Crystals that contain palladium, with calculated maximum atomic spin moment and degree of spin polarisation near the Fermi level

The data cover 10 crystals that contain palladium. Their maximum atomic spin moment and degree of spin polarisation near the Fermi level were computed in VASP at the LDA level. Before these calculations, all structures were relaxed with PBEsol.

```
crystal     structure  max. spin moment of an atom (μB)  degree of spin polarisation (%)
Mn2Ni3Pd3        P4mm                             3.415                              4.0
Mn2PdSe2S        P3m1                             3.732                             12.1
MnFeNi3Pd3       P4mm                             3.507                             30.8
NiPd3            C2/c                             0.867                             51.7
Fe2CoNi4Pd       Pmmm                             2.756                             56.3
Fe2CoPd2         I4mm                             2.864                             61.6
Co3Pd           P-6m2                             1.661                             64.4
FePd             R-3m                             2.779                             65.0
Co2Pd          I4/mcm                             1.788                             75.0
Ni6PdPt          Pmm2                             0.674                             75.6
```

As a rule, a higher degree of spin polarisation near the Fermi level comes with a smaller maximum atomic spin moment. The trend is clear but not strict. FePd and NiPd3 form an exception. The degree of spin polarisation near the Fermi level of FePd is 65.0 %, against 51.7 % for NiPd3. The maximum atomic spin moment of FePd is 2.779 μB, which is larger than the 0.867 μB of NiPd3.